The table below lists the isotopically pure lattice thermal conductivity at 300 K, volume per atom, transverse speed of sound and elastic constant C12 of 8 crystals of space group Fm-3m, all calculated with PET-OMAD-S in UPET.

| crystal | lattice thermal conductivity at 300 K, single isotopes (W/(m K)) | volume per atom (Å³) | transverse speed of sound (km/s) | C12 (GPa) |
|---|---|---|---|---|
| Sr6SnO8 | 4.6 | 17.04 | 3.21 | 50.3 |
| Sr6ZrO8 | 4.4 | 17.04 | 3.37 | 52.3 |
| Sr6HfO8 | 4.4 | 16.98 | 3.33 | 50.5 |
| Sr6TiO8 | 3.9 | 16.44 | 3.70 | 51.6 |
| Ba2ZnTeO6 | 3.1 | 13.69 | 3.03 | 98.2 |
| Ba2ZrTiO6 | 5.9 | 13.53 | 3.98 | 92.1 |
| Ba2HfTiO6 | 6.6 | 13.39 | 3.74 | 95.6 |
| Ba2TiSnO6 | 6.5 | 13.29 | 3.84 | 96.6 |

Of all the crystals in the table, Ba2ZnTeO6 has the highest elastic constant C12, 98.2 GPa, and Sr6SnO8 the lowest, 50.3 GPa. Crystals with a larger volume per atom mostly have a lower elastic constant C12. Ba2ZnTeO6 and Ba2HfTiO6 go against the tendency. Although the volume per atom of Ba2ZnTeO6 is larger (13.69 Å³ versus 13.39 Å³), its elastic constant C12 is higher than that of Ba2HfTiO6 (98.2 GPa versus 95.6 GPa).